# Crystals of four elements: maximum atomic spin moments

Listed below are 18 crystals of four elements together with their maximum atomic spin moments. These values were obtained from calculations with AM05 performed in SIESTA 5.4.2. The atomic positions and cell shapes were taken from an earlier relaxation with PBE. Values of the mean atomic mass were taken from the chemical formula and did not come from the calculations.

```
crystal      structure  max. spin moment of an atom (μB)  mean atomic mass (u)
NaLiV4O8         F-43m                               1.3                 25.84
V2MnFeO7            C2                               4.3                 29.51
LiTiPbH6        P4/nmm                               0.6                 29.78
NiCuRh2F12         P-1                               1.7                 34.75
Sr2ScRuO6          R-3                               1.7                 41.73
Sr2FeRuO6        Fm-3m                               3.4                 42.81
Mn6AlGaC2        Fm-3m                               1.4                 45.04
Na2MoBr3Cl3        R3m                               1.7                 54.22
CrSbPO          P4/nmm                               2.0                 55.18
BaFe2PbO6       P4/mmm                               3.0                 55.22
K2MoBr3Cl3         R3m                               1.7                 57.80
Mn2Fe2Ni3Pd       Pmmm                               3.2                 63.01
Ta2NbVC4         P-6m2                               0.0                 69.22
TaMnMoP3            R3                               0.5                 70.79
CoNiCuRh            Cm                               1.9                 71.02
Cs2MoBr3Cl3        R3m                               1.7                 78.65
CrNiPdPt          Cmmm                               2.4                103.05
NiAu2Pd2Pt3       Fmm2                               0.8                156.34
```

The values in the table gave no indication that the mean atomic mass depended on the maximum atomic spin moment in a systematic way. Averaged over the 4 crystals that contain iron, the maximum atomic spin moment was 3.5 μB, compared with 1.4 μB for the remaining crystals. The maximum atomic spin moment ranged from 0.0 μB for Ta2NbVC4 to 4.3 μB for V2MnFeO7.